**Volume per atom, density, maximum zone-centre phonon frequency without LO shift and minimum optical phonon frequency of crystals that contain palladium**

Below are LDA values of volume per atom, density, maximum zone-centre phonon frequency without LO shift and minimum optical phonon frequency for 10 crystals that contain palladium, obtained with SIESTA 5.4.2.

```
crystal                volume per atom (Å³)  density (g/cm³)  max. phonon at Γ, no LO shift (cm⁻¹)  min. optical phonon at Γ (cm⁻¹)
PdPtTeSe (Pmm2)                       23.39            9.016                                264.23                             75.4
InAu2Pd (P4/mmm)                      16.71           15.280                                179.17                             81.5
Pd2NCl (P-4m2)                        14.52            7.499                                741.39                            113.3
NiCuPdSn (Pmmm)                       13.64           10.576                                242.43                            118.2
AuPd3 (Cu3Au type)                    14.63           14.651                                227.91                            138.0
PdO (P4_2/mmc)                        11.97            8.489                                632.76                            162.0
VPd (P4/mmm)                          13.29            9.828                                246.93                            168.0
Mg2Pd (antifluorite)                  19.76            4.344                                272.01                            194.9
Pd2Si (antifluorite)                  14.72            9.061                                338.29                            199.9
TiPdGe (half-Heusler)                 16.65            7.546                                260.41                            218.7
```

Maximum zone-centre phonon frequency without LO shift and density tend to move in opposite directions across the table. The trend does not hold for Pd2Si and TiPdGe: with a higher maximum zone-centre phonon frequency without LO shift (338.29 cm⁻¹ against 260.41 cm⁻¹), Pd2Si has a higher density (9.061 g/cm³ against 7.546 g/cm³). The density ranges from 4.344 g/cm³ for Mg2Pd to 15.280 g/cm³ for InAu2Pd.

Densities from LDA are usually slightly too high, since its volumes are slightly smaller than measured.